**Volume per atom and density of crystals of space group I4/mmm that contain platinum**

The table lists the volume per atom and density of 16 crystals of space group I4/mmm that contain platinum. All values were calculated with LDA in VASP 6.6.1.

```
crystal	volume per atom (Å³)	density (g/cm³)
AlCuPt2	13.390	14.903
Pt2Si	15.140	15.291
Fe3Ni4Pt	11.014	11.258
Fe3Co4Pt	11.113	11.176
Mn4Fe3Pt	10.515	11.496
Pt5Rh3	14.234	18.726
Pd3Pt	14.318	14.912
VPt3	14.191	18.611
Au3Pt	16.165	20.185
LiPt8	14.373	20.124
CuPt3	13.991	19.251
ThPt2Si2	17.434	12.922
Fe3Pd4Pt	13.275	12.326
PtRh3	13.620	15.356
CuPt2	13.602	18.463
Ni2Pt	11.784	14.677
```

As a rule, a larger volume per atom goes with a higher density in this table. ThPt2Si2 and CuPt3 form an exception. ThPt2Si2 has the larger volume per atom of the two, with 17.434 Å³ against 13.991 Å³. Its density, however, is lower, with 12.922 g/cm³ against 19.251 g/cm³. Density equals the mean atomic mass in u divided by the volume per atom in Å³. This ratio times 1.6605 is the density in g/cm³. Pd3Pt has a volume per atom of 14.318 Å³, close to the 14.191 Å³ of VPt3. Its density of 14.912 g/cm³ is clearly apart from the 18.611 g/cm³ of VPt3.